**Substitution energy, maximum gap near the Fermi level, change in volume per atom and distance to the site's neighbours of bismuth-doped crystals**

For 9 bismuth-doped crystals, the substitution energy, maximum gap near the Fermi level, change in volume per atom and distance to the site's neighbours were calculated with PBEsol, using the unnamed plane-wave code. The results are gathered in the table below.

| crystal | crystal structure | defect | substitution energy (eV) | max. gap near the Fermi level (eV) | change in volume (%) | mean distance to neighbours (Å) |
|---|---|---|---|---|---|---|
| Mg2SnSe3 | Immm | Bi-doped, cell of 30 atoms | 1.20 | 0.69 | 0.56 | 2.93 |
| CdSbS2Br | C2/m | Bi-doped, cell of 30 atoms | 1.36 | 1.39 | 3.09 | 2.83 |
| SiSnSe2S2 | C2 | Bi-doped, +3% biaxial strain in the (001) plane, cell of 30 atoms | 2.28 | 0.95 | 1.86 | 2.66 |
| CaF2 | fluorite | Bi-doped, cell of 24 atoms | 7.99 | 5.47 | 4.21 | 2.49 |
| Mg3Zn2O5 | I4/mmm | Bi-doped, cell of 50 atoms | 6.95 | 1.69 | 4.87 | 2.31 |
| AgCSN | Pnnm | Bi-doped, cell of 32 atoms | 1.95 | 1.27 | 3.85 | 2.22 |
| TaNO | C2/m | Bi-doped, cell of 48 atoms | 7.13 | 1.31 | 1.41 | 2.19 |
| SiC | R3m | Bi-doped, cell of 40 atoms | 6.29 | 1.55 | 3.28 | 2.15 |
| MgVO3 | Cmcm | Bi-doped, cell of 40 atoms | 4.04 | 1.29 | -0.95 | 2.11 |

If we compare the maximum gap near the Fermi level with the substitution energy, we see a general tendency for a larger maximum gap near the Fermi level to come with a higher substitution energy. An exception is Bi-doped CdSbS2Br. Its maximum gap near the Fermi level (1.39 eV) is larger than that of Bi-doped SiSnSe2S2 (0.95 eV), while its substitution energy (1.36 eV) is lower than that of Bi-doped SiSnSe2S2 (2.28 eV).

Each defect is neutral, and its energy is calculated for an exchange of atoms with the pure elements.